**Computed values for crystals that contain oxygen: mean nearest-neighbour distance, effective hole mass and density**

This table gives 9 crystals that contain oxygen and their mean nearest-neighbour distance, effective hole mass and density. All values come from r2SCAN calculations run in VASP 6.6.1.

```
crystal,mean nearest-neighbour distance (Å),hole mass (mₑ),density (g/cm³)
HfCd4SiO8 (P2/m),2.0372,2.59,7.735
HfGeSn2O8 (Pmmm),1.9982,1.74,7.385
TaVBi2O8 (I-4m2),1.8858,0.78,7.134
BaZr2PbO6 (Cmcm),2.2166,0.79,7.097
Ba3Ta2SnO9 (P6_3/mmc),2.1676,0.93,6.983
BaAg2O2 (I4_1/amd),2.1776,0.66,6.901
La2YAl3O9 (P-3m1),2.0250,0.86,6.205
LiYO2 (P6_3/mmc),1.9045,1.39,3.528
K2CaSiO4 (I-42m),1.9756,2.70,2.685
```

Among these crystals, the density is highest for HfCd4SiO8 and lowest for K2CaSiO4. The values are 7.735 g/cm³ and 2.685 g/cm³. The density does not follow the mean nearest-neighbour distance in any clear way here.